Calculated values of change in volume per atom, substitution energy and distance to the site's neighbours across point defects in crystals that contain ruthenium

The table below lists the calculated change in volume per atom, substitution energy and distance to the site's neighbours of 12 point defects in crystals that contain ruthenium. All values were obtained with HSE06 in the unnamed code.

```
crystal      crystal structure                      defect  change in volume (%)  substitution energy (eV)  mean distance to neighbours (Å)
Sr2RuO4                 I4/mmm   N-doped, cell of 35 atoms                 1.654                      3.37                             1.66
TiAl5Ru6                  Cmmm  Cd-doped, cell of 36 atoms                 1.254                      3.36                             2.66
Ru2B3                 P6_3/mmc  Ga-doped, cell of 40 atoms                 2.737                      2.20                             2.32
BaRuO3                    R-3m   S-doped, cell of 30 atoms                 4.418                      1.82                             2.31
RuO2                  P4_2/mnm  Na-doped, cell of 24 atoms                 2.562                      1.52                             2.19
NbAlRu2                Heusler  Ge-doped, cell of 32 atoms                −0.215                      1.35                             2.65
Al2Ru                     Fddd  Ga-doped, cell of 48 atoms                 0.043                      0.44                             2.64
Ta4Ru3W                 I4/mmm  Nb-doped, cell of 32 atoms                −0.005                      0.26                             2.75
CaRu4Sn6                 I-42m  Bi-doped, cell of 33 atoms                 0.488                      0.21                             2.70
Mg2Ga3Ru                  R-3m  Al-doped, cell of 24 atoms                −0.029                     −0.09                             2.82
Mg3Sc2Ru                P4/mmm  Cd-doped, cell of 54 atoms                −0.431                     −0.26                             3.14
Al6CoRh2Ru3               Cmmm  Pt-doped, cell of 48 atoms                 0.773                     −2.13                             2.63
```

As a rule, though not without exceptions, a higher substitution energy goes along with a larger change in volume per atom in this set. The trend does not hold for Ge-doped NbAlRu2 and Pt-doped Al6CoRh2Ru3. Although the substitution energy of Ge-doped NbAlRu2, 1.35 eV, is higher than that of Pt-doped Al6CoRh2Ru3, −2.13 eV, its change in volume per atom is smaller, at −0.215 % against 0.773 %. The same kind of exception also appears for N-doped Sr2RuO4 and S-doped BaRuO3, where the higher substitution energy belongs to N-doped Sr2RuO4 (3.37 eV against 1.82 eV) and yet the change in volume per atom of N-doped Sr2RuO4 is smaller, at 1.654 % compared with 4.418 % for S-doped BaRuO3.

All defects considered are neutral, with energies given for atoms exchanged with the pure elements.